Comparing films with (100) faces by density of states near the Fermi level and work function

Here are 10 films with (100) faces with their density of states near the Fermi level and work function. Every value comes from a vdW-DF-cx calculation run in SIESTA. The structures themselves were not relaxed in these calculations. That step had been done earlier with r2SCAN.

| crystal | crystal structure | film | DOS within 0.2 eV of the Fermi level (states/eV per atom) | work function (eV) |
|---|---|---|---|---|
| WMo(100) | C2/m | 8.9 Å | 0.824 | 4.414 |
| RuMo(100) | C2 | 7.0 Å | 1.074 | 4.004 |
| In2Ag(100) | I4/mcm | 10.2 Å | 0.451 | 3.790 |
| ZrNi2Si2(100) | I4/mmm | 11.2 Å | 0.762 | 4.423 |
| NbAl3(100) | I4/mmm | 5.7 Å | 0.675 | 4.164 |
| TiAl(100) | P4/nmm | 9.8 Å | 0.966 | 3.190 |
| NbWSi4(100) | Cmmm | 6.9 Å | 0.808 | 4.119 |
| Si7C(100) | C2/m | 3.7 Å | 0.453 | 4.612 |
| TiNiSiGe(100) | Pmn2_1 | 5.8 Å | 0.806 | 4.325 |
| Mg2Cu2SnSb(100) | Pmn2_1 | 8.7 Å | 0.369 | 4.043 |

- Knowing the density of states near the Fermi level of a crystal here tells you little about its work function.
- The density of states near the Fermi level barely differs between In2Ag(100) (0.451 states/eV per atom) and Si7C(100) (0.453 states/eV per atom), but the work function clearly does, at 3.790 eV and 4.612 eV.
- Of all the crystals here, RuMo(100) has the highest density of states near the Fermi level (1.074 states/eV per atom) and Mg2Cu2SnSb(100) the lowest (0.369 states/eV per atom).